## Table of outward shift of the neighbours, defect formation energy and maximum shift of a host atom for oxygen vacancies in crystals that contain oxygen

I calculated the outward shift of the neighbours, defect formation energy and maximum shift of a host atom of 16 oxygen vacancies in crystals that contain oxygen with MACE-MPA-0, using MACE, and put the results in the table below.

```
crystal     crystal structure                                                                            defect  mean outward shift of neighbours (Å)  defect formation energy (eV)  max. shift of a host atom (Å)
GeO2                 P4_32_12                                                       O vacancy, cell of 23 atoms                                −0.286                          3.58                          0.423
BaSnO3                 P4/mmm  O vacancy (site 2 of 2), −3% biaxial strain in the (001) plane, cell of 29 atoms                                −0.266                          4.33                          0.681
InGaZnO4                  R3m                                        O vacancy (next to 3 Ga), cell of 27 atoms                                −0.098                          4.59                          0.117
Zn2Al3InO8                 Cm                                         O vacancy (site 5 of 8), cell of 27 atoms                                −0.095                          4.85                          0.398
Al2O3                    C2/m                                         O vacancy (site 2 of 3), cell of 29 atoms                                −0.074                          7.11                          0.187
AlCuO2               P6_3/mmc                                                       O vacancy, cell of 31 atoms                                −0.066                          6.07                          0.354
SrCaRu2O6                Amm2                                         O vacancy (site 4 of 4), cell of 29 atoms                                −0.043                          3.64                          0.183
SrRuO3                   Cmcm                                         O vacancy (5-fold site), cell of 29 atoms                                −0.018                          3.68                          0.130
SiGe2SnO8                  P2                               O vacancy (next to 2 Ge and 1 Sn), cell of 23 atoms                                 0.003                          4.34                          0.159
YTaO4                   I-4m2                                O vacancy (next to 1 Ta and 2 Y), cell of 29 atoms                                 0.006                          6.28                          0.167
Sr2Ca2Sb2O               Imm2                                                       O vacancy, cell of 34 atoms                                 0.092                          6.31                          0.148
Y2O3                     C2/m                                         O vacancy (site 3 of 5), cell of 29 atoms                                 0.123                          6.47                          0.165
BaTiO3                 C222_1                                         O vacancy (site 5 of 5), cell of 29 atoms                                 0.137                          4.68                          0.263
Ba2LaTaO6                C2/m                                         O vacancy (4-fold site), cell of 29 atoms                                 0.137                          6.27                          0.679
Li6BrClO2              P4/mmm                                                       O vacancy, cell of 29 atoms                                 0.166                          6.19                          0.178
ZrHf2TiO8                  Pm                               O vacancy (next to 2 Hf and 1 Zr), cell of 23 atoms                                 0.187                          5.13                          0.391
```

The maximum shift of a host atom ranges from 0.117 Å for the O vacancy in InGaZnO4 up to 0.681 Å for the O vacancy in BaSnO3. I can't see any clear relation between the maximum shift of a host atom and the outward shift of the neighbours in this table.